For 6 point defects in crystals that contain hafnium I computed the maximum gap near the Fermi level and maximum atomic spin moment with LDA in SIESTA. The table gives the results. All structures come from an earlier relaxation with PBE+D3(BJ).

\begin{tabular}{lrrrr}
\hline
crystal & crystal structure & defect & max. gap near the Fermi level (eV) & max. spin moment of an atom (μB) \\
\hline
HfCl4 & P2/c & Cl vacancy (2-fold site), cell of 29 atoms & 2.574 & 0.449 \\
HfSnS4 & P3m1 & 6.25\% P & 0.615 & 0.388 \\
ZrHfN2Cl2 & R3m & Zr vacancy, cell of 23 atoms & 2.107 & 0.431 \\
HfNCl & R-3m & 25\% O, +1.6\% biaxial strain in the (0001) plane & 1.409 & 0.414 \\
ZrHfS4 & P-3m1 & S vacancy (site 3 of 4), cell of 35 atoms & 0.597 & 0.000 \\
HfTiCl8 & P2 & V-doped, cell of 40 atoms & 1.383 & 1.035 \\
\hline
\end{tabular}

Most crystals with a larger maximum gap near the Fermi level also have a larger maximum atomic spin moment. An exception to this tendency: the Zr vacancy in ZrHfN2Cl2 has a maximum gap near the Fermi level of 2.107 eV, above the 1.383 eV of V-doped HfTiCl8, but its maximum atomic spin moment (0.431 μB) is smaller than that of V-doped HfTiCl8 (1.035 μB). HfNCl with 25% O and V-doped HfTiCl8 have nearly the same maximum gap near the Fermi level (1.409 eV and 1.383 eV) but clearly different maximum atomic spin moments (0.414 μB and 1.035 μB). Of all entries, V-doped HfTiCl8 shows the largest maximum atomic spin moment, at 1.035 μB, while the smallest maximum atomic spin moment belongs to the S vacancy in ZrHfS4, at 0.000 μB.